Here are the formation energy, volume per atom and density I calculated for 16 crystals that contain antimony, using LDA as implemented in VASP.

| crystal | formation energy (eV/atom) | volume per atom (Å³) | density (g/cm³) |
|---|---|---|---|
| MgSnSb2 (R3m) | −0.060 | 33.485 | 4.8 |
| Al2SbAs (P3m1) | −0.258 | 25.531 | 4.1 |
| GaIn2Sb3 (P3m1) | −0.080 | 31.739 | 5.8 |
| Ge2Sb2S5 (Cm) | −0.321 | 21.929 | 4.6 |
| Ga5Sb2As2P (R3m) | −0.208 | 23.822 | 5.4 |
| Hg3Sb (Cu3Au type) | 0.114 | 22.988 | 13.1 |
| Mg4Sb2Se (P4/mmm) | −0.358 | 25.763 | 3.9 |
| LaSbO4 (Cmc2_1) | −2.745 | 13.256 | 6.8 |
| BiSbTeSe2 (R3m) | −0.260 | 28.030 | 7.3 |
| Ba2AgSbO6 (I4/m) | −2.112 | 13.937 | 7.2 |
| Al3GaSb4 (I2_12_12_1) | −0.132 | 28.558 | 4.6 |
| RhSb3 (Im-3) | −0.418 | 24.336 | 8.0 |
| ZnSnSb2 (I-42d) | −0.016 | 30.236 | 5.9 |
| NaSbP2 (Fd-3m) | 0.961 | 45.133 | 1.9 |
| Al3In3Sb5As (P3m1) | −0.111 | 30.096 | 5.1 |
| Al2Ga2In4Sb5As3 (Pm) | −0.132 | 28.580 | 5.4 |

The formation energy follows the volume per atom fairly well, in the sense that crystals whose volume per atom is larger mostly have a higher formation energy too. Not every pair fits, though. Al3GaSb4 has a volume per atom of 28.558 Å³ and Hg3Sb one of 22.988 Å³, so Al3GaSb4 is the one with the larger volume per atom, and still its formation energy of −0.132 eV/atom is lower than the 0.114 eV/atom of Hg3Sb. Of all the crystals in the table, NaSbP2 has the highest formation energy, at 0.961 eV/atom, while LaSbO4 has the lowest, at −2.745 eV/atom.